The table lists the calculated density of states near the Fermi level and Fermi velocity of 7 crystals that contain niobium, obtained with LDA in GPAW. Structural relaxation was carried out beforehand with PBE+D3(BJ). The mean atomic mass follows from the formula and is not a calculated result.

```
crystal,DOS within 0.2 eV of the Fermi level (states/eV per atom),mean Fermi velocity (×10⁵ m/s),mean atomic mass (u)
NbPI (P3m1),1.0,3.0,83.59
NbO2 (CdI2 type),0.9,2.4,41.63
NbSbI (P3m1),0.9,3.4,113.86
NbTe2 (CdI2 type),0.7,4.5,116.04
NbBiBr (P3m1),0.7,3.8,127.26
NbSe2 (CdI2 type),0.6,5.1,83.62
NbS2 (CdI2 type),0.5,4.9,52.34
```

NbSe2 has the highest Fermi velocity in the table (5.1 ×10⁵ m/s), and NbO2 has the lowest Fermi velocity (2.4 ×10⁵ m/s). In general, the density of states near the Fermi level is lower for crystals whose Fermi velocity is higher. Against this tendency, NbPI has a higher Fermi velocity than NbO2 (3.0 ×10⁵ m/s and 2.4 ×10⁵ m/s) and still a higher density of states near the Fermi level (1.0 states/eV per atom and 0.9 states/eV per atom). In the series NbO2 2.4 ×10⁵ m/s, NbS2 4.9 ×10⁵ m/s, NbSe2 5.1 ×10⁵ m/s, NbTe2 4.5 ×10⁵ m/s, one element moves down its group, but the Fermi velocity does not change in one direction throughout.